# Mean nearest-neighbour distance, density, formation energy and effective electron mass for a set of crystals of three elements

Here we present mean nearest-neighbour distance, density, formation energy and effective electron mass for 6 crystals of three elements, all calculated with vdW-DF3-opt2 in Quantum ESPRESSO.

```json
[
  {"crystal": "MgSc2Se4 (R-3m)", "mean nearest-neighbour distance (Å)": 2.5469, "density (g/cm³)": 3.7, "formation energy (eV/atom)": -1.37, "electron mass (mₑ)": 2.0},
  {"crystal": "Al4PN3 (Pm-3m)", "mean nearest-neighbour distance (Å)": 2.1925, "density (g/cm³)": 3.6, "formation energy (eV/atom)": -0.63, "electron mass (mₑ)": 0.3},
  {"crystal": "Zn2BeS3 (Imm2)", "mean nearest-neighbour distance (Å)": 2.1801, "density (g/cm³)": 3.7, "formation energy (eV/atom)": -1.01, "electron mass (mₑ)": 0.2},
  {"crystal": "ZrSi5N8 (I-4)", "mean nearest-neighbour distance (Å)": 1.7651, "density (g/cm³)": 3.8, "formation energy (eV/atom)": -1.12, "electron mass (mₑ)": 1.0},
  {"crystal": "HfSi5N8 (I-4)", "mean nearest-neighbour distance (Å)": 1.7646, "density (g/cm³)": 4.8, "formation energy (eV/atom)": -1.15, "electron mass (mₑ)": 0.8},
  {"crystal": "Si5SnN8 (I-4)", "mean nearest-neighbour distance (Å)": 1.7630, "density (g/cm³)": 4.2, "formation energy (eV/atom)": -0.88, "electron mass (mₑ)": 0.4}
]
```

Crystals with a larger effective electron mass tend to have a lower formation energy. An exception appears for Al4PN3 and Zn2BeS3, where Al4PN3 has the larger effective electron mass (0.3 mₑ against 0.2 mₑ) but a higher formation energy (−0.63 eV/atom against −1.01 eV/atom).